For 7 films with (11-20) faces I computed the mean nearest-neighbour distance, ionisation energy and electron affinity with PBEsol in the unnamed plane-wave code, and the results are collected in the table below.

| crystal | crystal structure | film | mean nearest-neighbour distance (Å) | ionisation energy (eV) | electron affinity (eV) |
|---|---|---|---|---|---|
| Al2O3(11-20) | R-3 | 4.8 Å | 1.7530 | 7.017 | 3.5 |
| AlGaSbP(11-20) | R3m | 4.2 Å | 2.3807 | 5.417 | 3.8 |
| ZnTe(11-20) | P6_422 | 7.1 Å | 2.5960 | 4.675 | 4.1 |
| GaN(11-20) | wurtzite | 14.3 Å | 1.9132 | 5.934 | 4.1 |
| Hg2TeSe(11-20) | P3m1 | 6.7 Å | 2.6480 | 5.321 | 4.3 |
| AlGa4P5(11-20) | R3m | 5.8 Å | 2.3369 | 5.469 | 5.1 |
| InF3(11-20) | R-3c | 8.1 Å | 2.0235 | 9.578 | 6.5 |

Of all the entries, Hg2TeSe(11-20) shows the largest mean nearest-neighbour distance (2.6480 Å) and Al2O3(11-20) the smallest (1.7530 Å). As a rough rule in this table, the mean nearest-neighbour distance is smaller for crystals whose ionisation energy is higher, although not every pair follows it. The trend breaks for Hg2TeSe(11-20) relative to ZnTe(11-20), where a higher ionisation energy (5.321 eV rather than 4.675 eV) comes with a mean nearest-neighbour distance that is larger, namely 2.6480 Å rather than 2.5960 Å.